This section collects the distance to the site's neighbours and density of states near the Fermi level of 14 point defects in crystals that contain ruthenium. Every value was obtained from r2SCAN calculations carried out in the unnamed code.

```
crystal      crystal structure                                                                defect  mean distance to neighbours (Å)  DOS within 0.4 eV of the Fermi level (states/eV per atom)
TiVRuC                   P-3m1                                                                25% Ir                           2.8077                                                      0.658
VRuN                     I-4m2                                            Se-doped, cell of 30 atoms                           2.3891                                                      0.734
ZrRu                 CsCl type                                            Pd-doped, cell of 32 atoms                           2.8471                                                      0.390
Ru                         hcp                                                               6.25% V                           2.6663                                                      0.797
Pt3Ru5                    Pmm2                                                              16.7% Au                           2.7696                                                      1.075
Ru2O3                     C2/c                                                               4.17% F                           2.1802                                                      0.373
Mg3Sc2Ru                P4/mmm                                            Ca-doped, cell of 54 atoms                           3.2638                                                      0.423
TiRu                 CsCl type                                            Fe-doped, cell of 32 atoms                           2.6260                                                      0.256
Al6Cu3IrRu4               Amm2                                                              8.33% Ga                           2.7593                                                      0.454
Ti4NiRu5                P4/mmm                                                                20% Fe                           2.7403                                                      0.475
Pt3Ru2                    R-3m                                            Ag-doped, cell of 35 atoms                           2.8006                                                      0.990
PtRu5                    P-6m2  Cu-doped, +1.5% biaxial strain in the (0001) plane, cell of 24 atoms                           2.7043                                                      1.024
Sr2RuO4                 I4/mmm                                            Bi-doped, cell of 35 atoms                           2.1034                                                      0.377
VRu                  CsCl type                                             W-doped, cell of 32 atoms                           2.7304                                                      1.293
```

At 3.2638 Å, the distance to the site's neighbours of Ca-doped Mg3Sc2Ru is largest among these crystals, and at 2.1034 Å, that of Bi-doped Sr2RuO4 is smallest. Comparing the distance to the site's neighbours with the density of states near the Fermi level across the table reveals no clear trend. Comparing Pt3Ru5 with 16.7% Au with Al6Cu3IrRu4 with 8.33% Ga is instructive here: their distance to the site's neighbours differs only slightly, 2.7696 Å against 2.7593 Å, while their density of states near the Fermi level is clearly different, 1.075 states/eV per atom against 0.454 states/eV per atom.